Computed maximum zone-centre phonon frequency without LO shift, volume per atom and minimum optical phonon frequency of crystals of three elements

Listed here are 16 crystals of three elements with their maximum zone-centre phonon frequency without LO shift, volume per atom and minimum optical phonon frequency. These are calculated values, obtained with SevenNet-0 in SevenNet, not measurements. Unlike the other columns, the mean atomic mass was not calculated but simply taken from the formula.

| crystal | mean atomic mass (u) | max. phonon at Γ, no LO shift (cm⁻¹) | volume per atom (Å³) | min. optical phonon at Γ (cm⁻¹) |
|---|---|---|---|---|
| Sc2AlN3 (C2/m) | 26.5 | 765.1 | 10.6 | -142.1 |
| Al8CoCu3 (C2) | 38.8 | 288.0 | 14.6 | 44.4 |
| Mg3Hf2O7 (Cmc2_1) | 45.2 | 717.6 | 11.5 | -64.1 |
| VMo2N3 (P6_3/mmc) | 47.5 | 662.0 | 9.8 | 67.4 |
| Al4SbAs3 (R3m) | 56.8 | 328.5 | 25.0 | 46.6 |
| Sn3PbO8 (Cmmm) | 57.6 | 664.8 | 13.1 | 89.0 |
| ScNiGe (P-62m) | 58.8 | 233.2 | 15.6 | 91.6 |
| GaIn3N4 (P3m1) | 58.8 | 580.7 | 15.0 | 60.0 |
| PtRuO4 (Cmmm) | 60.0 | 646.6 | 11.1 | 110.2 |
| K3PBr6 (Fm-3m) | 62.8 | 262.3 | 37.1 | -39.2 |
| TaNbSi4 (Pmma) | 64.4 | 348.1 | 15.1 | 50.5 |
| ZnAlCd (P4mm) | 68.3 | 228.4 | 19.4 | 39.8 |
| YMoSi (P4/nmm) | 71.0 | 268.9 | 19.6 | 99.6 |
| ScNi2Sb (Heusler) | 71.0 | 194.4 | 15.1 | 82.3 |
| Sr2IN (R-3m) | 79.0 | 327.7 | 27.6 | 62.6 |
| AlRu8W3 (R3m) | 115.6 | 400.8 | 15.3 | -73.7 |

The minimum optical phonon frequency ranges from -142.1 cm⁻¹ for Sc2AlN3 to 110.2 cm⁻¹ for PtRuO4. No clear connection between the mean atomic mass and the minimum optical phonon frequency can be seen in these data. Averaged over the 5 crystals that contain aluminium, the minimum optical phonon frequency is -17.0 cm⁻¹, compared with 55.4 cm⁻¹ for the rest. When checking the phonon frequencies below, look first for negative entries. Each of them marks an imaginary frequency, which means the structure is not stable in the form listed.